## Computed density, mean nearest-neighbour distance and formation energy for a set of crystals of three elements

Calculations with PBEsol in VASP 6.6.1 provided the density, mean nearest-neighbour distance and formation energy of 19 crystals of three elements, which are presented in the following table.

```
crystal             density (g/cm³)  mean nearest-neighbour distance (Å)  formation energy (eV/atom)
Al2AsP (I-42d)                3.066                               2.3949                       -0.50
Mg7ZnO8 (Cmmm)                4.022                               2.0962                       -2.65
Si5Sn2C3 (Cm)                 4.306                               2.0311                        0.33
Sc5AlN6 (P4/mmm)              4.306                               2.1493                       -1.91
ScGaO3 (R3)                   4.886                               1.9775                       -2.70
LiBiF6 (R-3)                  5.021                               2.0203                       -2.18
MgReS4 (P2/m)                 5.399                               2.3207                       -0.55
ScGa5N6 (R3)                  5.596                               1.9560                       -0.78
Li2InPb (P6_3/mmc)            5.768                               2.8719                       -0.13
Ge3Sn5C2 (I-4m2)              6.074                               2.4322                        0.51
Zn3Te2S (I4/mmm)              6.373                               2.5695                       -0.23
NiPtSi4 (R-3m)                6.951                               2.3644                       -0.45
Ti4Cu3Ag (Amm2)               7.026                               2.5943                       -0.11
Zr5C2O3 (R-3m)                7.192                               2.2685                       -1.94
CuSn2Pb2 (Ccc2)               9.509                               2.7920                        0.05
LaPb2Bi (P4/mmm)             10.719                               3.4039                       -0.53
AgPd2Sn (R3m)                11.099                               2.7211                       -0.35
PtIr3Ge4 (Pm)                14.150                               2.4742                       -0.41
AgPtW2 (Pmm2)                18.068                               2.7267                        0.21
```

The data suggest a general tendency: where the mean nearest-neighbour distance is larger, the density is usually higher too. Al2AsP and ScGa5N6 go against this tendency. Al2AsP has the larger mean nearest-neighbour distance of the two (2.3949 Å against 1.9560 Å). Yet its density is lower: 3.066 g/cm³ against 5.596 g/cm³. Another departure is seen for Li2InPb relative to PtIr3Ge4, where a larger mean nearest-neighbour distance of 2.8719 Å, against 2.4742 Å, is accompanied by a density that is lower (5.768 g/cm³ as opposed to 14.150 g/cm³ for PtIr3Ge4).